Carbon interstitials in crystals that contain carbon: calculated gap between filled and empty levels and defect formation energy

Calculated with PBE in VASP 6.6.1, the gap between filled and empty levels and defect formation energy of 10 carbon interstitials in crystals that contain carbon are collected in the table below.

```
crystal    crystal structure                                                                       defect  gap between filled and empty levels (eV)  defect formation energy (eV)
C                    diamond                                             C interstitial, cell of 33 atoms                                       0.8                        11.381
SiC                   P6_3mc                                             C interstitial, cell of 33 atoms                                       0.2                         6.632
Si4SnC5                  R3m                                             C interstitial, cell of 31 atoms                                       0.2                         5.146
ZnCdC2O6                 R-3                                             C interstitial, cell of 41 atoms                                       2.0                         4.068
CaH2CClO3               C2/m                                             C interstitial, cell of 33 atoms                                       1.7                         3.874
SiSnC2                  P3m1                                             C interstitial, cell of 37 atoms                                       0.3                         3.671
TiSiC2                   R3m                                             C interstitial, cell of 29 atoms                                       0.1                         2.638
LiC                     Immm                                             C interstitial, cell of 33 atoms                                       1.5                         1.885
Zn3CS                    R32                                             C interstitial, cell of 31 atoms                                       0.6                         1.603
HfSiC2                   R3m  C interstitial, +2.25% biaxial strain in the (0001) plane, cell of 29 atoms                                       0.1                         1.467
```

In this set, knowing the gap between filled and empty levels of a crystal says little about its defect formation energy. The highest defect formation energy in the table belongs to the C interstitial in C (11.381 eV), the lowest to the C interstitial in HfSiC2 (1.467 eV).

All defects are taken as neutral. Their energies refer to atoms exchanged with the pure elements.